**Table of crystals of space group Pmmm that contain molybdenum: density, formation energy and lattice parameter a**

This table covers 6 crystals of space group Pmmm that contain molybdenum. For each, the density, formation energy and lattice parameter a were computed with PBEsol. Quantum ESPRESSO 7.5 was used.

```
crystal    density (g/cm³)  formation energy (eV/atom)  a (Å)
ZrHfMo2O8             7.95                      -2.609  3.521
Ti2VMoSi4             5.34                      -0.460  3.409
Ta3Mo5               13.23                      -0.119  3.181
TiTaMo2              11.02                      -0.073  3.153
Nb2WMoO8              7.27                      -2.271  2.787
CoNi2Mo               9.84                       0.053  2.543
```

- At the top of the range in lattice parameter a stands ZrHfMo2O8, with 3.521 Å. At the bottom stands CoNi2Mo, with 2.543 Å.
- In most cases, a larger lattice parameter a goes with a lower formation energy. Exceptions may occur.
- One exception is Ta3Mo5 compared with Nb2WMoO8: Ta3Mo5 has the larger lattice parameter a of the two (3.181 Å against 2.787 Å), yet its formation energy is higher (-0.119 eV/atom against -2.271 eV/atom).